Table of band gaps: crystals that contain fluorine

Using FLEUR MaX-R8.1 at the PBE level, I obtained the band gaps of 11 crystals that contain fluorine, as listed below. I obtained the mean atomic mass from the formula of each crystal, not from the calculations.

```
crystal  structure  mean atomic mass (u)  band gap (eV)
BaZnBiF     P4/nmm                   108          0.000
BaZnSbF     P4/nmm                    86          0.000
PbF2          Pnma                    82          4.417
BaZnAsF     P4/nmm                    74          0.274
SrAgSeF     P4/nmm                    73          1.039
AgF      rock salt                    63          0.000
BaZnPF      P4/nmm                    63          0.444
TaO2F     P4_2/mmc                    58          2.121
Li2AgF3      P-3m1                    30          2.047
MgF2          Imma                    21          6.417
Na5LiF6       C2/m                    20          6.315
```

The band gap and the mean atomic mass tend to move in opposite directions: where the band gap is larger, the mean atomic mass is mostly lower. I note an exception in PbF2 and AgF: PbF2 has the larger band gap (4.417 eV, against 0.000 eV for AgF), while its mean atomic mass of 82 u is higher than the 63 u of AgF. The mean band gap is 0.179 eV among the 4 crystals that contain zinc and 3.194 eV among the others.